Here are mean nearest-neighbour distance, product of resistivity and mean free path and minimum optical phonon frequency for 7 crystals that contain aluminium. Every value was calculated with PBE, using VASP.

| crystal | structure | mean nearest-neighbour distance (Å) | resistivity × mean free path (×10⁻¹⁶ Ω m²) | min. optical phonon at Γ (cm⁻¹) |
|---|---|---|---|---|
| AlCd2Ag | F-43m | 2.97 | 7.9 | 65 |
| TiAl2Ni | P3m1 | 2.60 | 38.7 | 95 |
| TiAlCoCu | P4mm | 2.52 | 11.4 | 141 |
| Al2NiCu | Heusler | 2.54 | 9.9 | 137 |
| BaAl4 | I4/mmm | 2.87 | 25.4 | 75 |
| Ti3AlC | Pm-3m | 2.26 | 16.2 | 220 |
| Al2CuPt | Cm | 2.57 | 13.2 | 117 |

No clear trend links product of resistivity and mean free path to minimum optical phonon frequency in this set. Of all entries, TiAl2Ni shows the largest product of resistivity and mean free path, 38.7 ×10⁻¹⁶ Ω m², and AlCd2Ag the smallest, 7.9 ×10⁻¹⁶ Ω m². Splitting the table, the 3 crystals that contain copper average 11.5 ×10⁻¹⁶ Ω m² in product of resistivity and mean free path, and the others 22.1 ×10⁻¹⁶ Ω m².